For 11 crystals with the wurtzite structure we calculated the band gap, lattice parameter a and density with revTPSS, using VASP, and the results are collected in the table below.

| crystal | band gap (eV) | a (Å) | density (g/cm³) |
|---|---|---|---|
| CdTe | 0.94 | 4.63 | 5.659 |
| InSb | 0.00 | 4.62 | 5.603 |
| AlSb | 1.13 | 4.36 | 4.187 |
| GaSb | 0.15 | 4.32 | 5.540 |
| InAs | 0.00 | 4.32 | 5.509 |
| AlAs | 1.83 | 4.01 | 3.682 |
| GaAs | 0.66 | 4.00 | 5.274 |
| PaN | 0.00 | 3.57 | 11.214 |
| InN | 0.00 | 3.57 | 6.732 |
| BAs | 1.01 | 3.37 | 5.204 |
| NbN | 0.00 | 3.17 | 6.680 |

Along AlSb 1.13 eV, GaSb 0.15 eV, InSb 0.00 eV, with only one element changing down its group, the band gap goes down each time. The band gap tends to run against the density, being smaller for most crystals whose density is higher. CdTe and InAs run against this tendency. Although the density of CdTe is higher, 5.659 g/cm³ as against 5.509 g/cm³, its band gap (0.94 eV) is larger than that of InAs (0.00 eV). The 3 crystals that contain indium have a mean band gap of 0.00 eV, compared with 0.71 eV for the others.